Calculated densities for crystals that contain indium

The table lists densities for 17 crystals that contain indium, calculated at the SevenNet-l3i5+D3(BJ) level with SevenNet. Mean atomic masses are taken from the formulas, not from the calculations.

```
crystal         structure  density (g/cm³)  mean atomic mass (u)
InSiTe3             P-31m             5.68                 105.1
In2S3                R-3c             4.88                  65.2
Sc3InN4              C2/m             5.46                  38.2
GaInP2              P-4m2             4.51                  61.6
Zn3In2S6             P3m1             4.33                  56.2
AlInCu2Se4            I-4             5.31                  73.1
AlInP2                R3m             3.74                  50.9
GaIn3Te2Se2            Cm             5.46                 103.4
Ga4In2SeS5             Cm             4.35                  62.3
AlInBi2             P-4m2             6.54                 139.9
Al3In2As5              C2             4.54                  68.5
GaInAsP               R3m             4.98                  72.6
YInF6              P4/mmm             3.37                  39.7
AlInAs2             P-4m2             4.73                  72.9
InAlSb2            Pmn2_1             5.03                  96.3
AlGa10InAs2P10         P1             4.22                  54.1
In2SeS              P-6m2             5.03                  85.2
```

Crystals with a higher mean atomic mass mostly have a higher density as well, though not without exception. Al3In2As5 and Sc3InN4 go against this tendency: Al3In2As5 has the higher mean atomic mass (68.5 u against 38.2 u), yet its density is lower (4.54 g/cm³ against 5.46 g/cm³). The lower density of Al3In2As5 compared with Sc3InN4 comes from looser packing, not from lighter atoms. The volume per atom is 25.04 Å³ against 11.62 Å³, which outweighs the heavier atoms of Al3In2As5. Among these crystals, the highest density belongs to AlInBi2 and the lowest density to YInF6. Not every crystal listed here has necessarily been made. Some are known only from calculations, which cannot show whether synthesis is possible.